For 7 crystals of space group Pmmm, the density and product of resistivity and mean free path given below were obtained from PBEsol calculations performed with VASP.

```json
[
  {"crystal": "Al3Ni", "density (g/cm³)": 4.2, "resistivity × mean free path (×10⁻¹⁶ Ω m²)": 7.69},
  {"crystal": "TiAlCoNi", "density (g/cm³)": 6.6, "resistivity × mean free path (×10⁻¹⁶ Ω m²)": 8.70},
  {"crystal": "TiAlCoAg", "density (g/cm³)": 7.1, "resistivity × mean free path (×10⁻¹⁶ Ω m²)": 9.37},
  {"crystal": "CoNiMo2", "density (g/cm³)": 10.2, "resistivity × mean free path (×10⁻¹⁶ Ω m²)": 8.30},
  {"crystal": "AlCoNiIr", "density (g/cm³)": 11.7, "resistivity × mean free path (×10⁻¹⁶ Ω m²)": 6.96},
  {"crystal": "FeNi2Pt", "density (g/cm³)": 12.8, "resistivity × mean free path (×10⁻¹⁶ Ω m²)": 7.64},
  {"crystal": "PtRu3", "density (g/cm³)": 15.1, "resistivity × mean free path (×10⁻¹⁶ Ω m²)": 4.56}
]
```

As a rule, though not without exceptions, crystals whose density is higher have a smaller product of resistivity and mean free path. One departure from the trend involves TiAlCoAg and Al3Ni: TiAlCoAg has the higher density of the two (7.1 g/cm³ versus 4.2 g/cm³) but the larger product of resistivity and mean free path (9.37 ×10⁻¹⁶ Ω m² versus 7.69 ×10⁻¹⁶ Ω m²). Separating the 4 crystals that contain aluminium from the others gives mean values of the density of 7.4 g/cm³ and 12.7 g/cm³, respectively.